The table below collects the minimum direct gaps for 12 crystals of space group Pmm2, computed with rSCAN in VASP. These calculations start from structures relaxed earlier with another method, namely PBE. Keep in mind that the mean atomic mass is not an output of the calculations, because the formula fixes it.

| crystal | mean atomic mass (u) | minimum direct gap (eV) |
|---|---|---|
| ZrHf2SiO8 | 50.4 | 2.2 |
| SrZr2PbO6 | 57.3 | 3.8 |
| Al2In2SbAs2P | 73.3 | 0.8 |
| SrSn2PbO6 | 62.8 | 2.3 |
| YGa2InN4 | 49.9 | 0.4 |
| YSc2InN4 | 43.7 | 1.2 |
| ZrHf2SnO8 | 57.9 | 2.9 |
| ZnPbSeS | 95.9 | 0.8 |
| SrHf2PbO6 | 74.8 | 3.8 |
| Sr2HfTiO6 | 49.8 | 3.3 |
| ZrHf2GeO8 | 54.1 | 1.4 |
| SrTi2PbO6 | 48.7 | 3.2 |

Sorting these crystals by minimum direct gap tells us nothing clear about their mean atomic mass. On average, the 8 crystals that contain oxygen come to a minimum direct gap of 2.9 eV, while the remaining crystals average 0.8 eV.